# Calculated maximum zone-centre phonon frequency without LO shift and band gap for crystals of space group Fm-3m that contain platinum

For 8 crystals of space group Fm-3m that contain platinum the table gives maximum zone-centre phonon frequency without LO shift and band gap, each value calculated at the PBEsol level with VASP.

| crystal | max. phonon at Γ, no LO shift (cm⁻¹) | band gap (eV) |
|---|---|---|
| Ag2PtCl6 | 378.67 | 1.26 |
| Cs2PtH6 | 2103.69 | 3.77 |
| K2PtH6 | 2108.35 | 3.85 |
| Rb2PtH6 | 2106.21 | 3.92 |
| FeNi6Pt | 300.15 | 0.00 |
| Tl2PtCl6 | 346.80 | 1.46 |
| Li3Pt | 414.58 | 0.00 |
| Na2PtH6 | 2116.11 | 3.35 |

Of all the crystals here, the maximum zone-centre phonon frequency without LO shift is highest for Na2PtH6 (2116.11 cm⁻¹) and lowest for FeNi6Pt (300.15 cm⁻¹). Looking across the table, a higher maximum zone-centre phonon frequency without LO shift tends to come with a larger band gap. Compare Li3Pt with Tl2PtCl6. The maximum zone-centre phonon frequency without LO shift is higher for Li3Pt (414.58 cm⁻¹ against 346.80 cm⁻¹), but the band gap of Li3Pt is smaller (0.00 eV against 1.46 eV). In Na2PtH6 2116.11 cm⁻¹, K2PtH6 2108.35 cm⁻¹, Rb2PtH6 2106.21 cm⁻¹, Cs2PtH6 2103.69 cm⁻¹, one element steps down its group while the rest stay put, and each step lowers the maximum zone-centre phonon frequency without LO shift. If you split the table, the 4 crystals that contain hydrogen come to a mean maximum zone-centre phonon frequency without LO shift of 2108.59 cm⁻¹, and the rest to 360.05 cm⁻¹.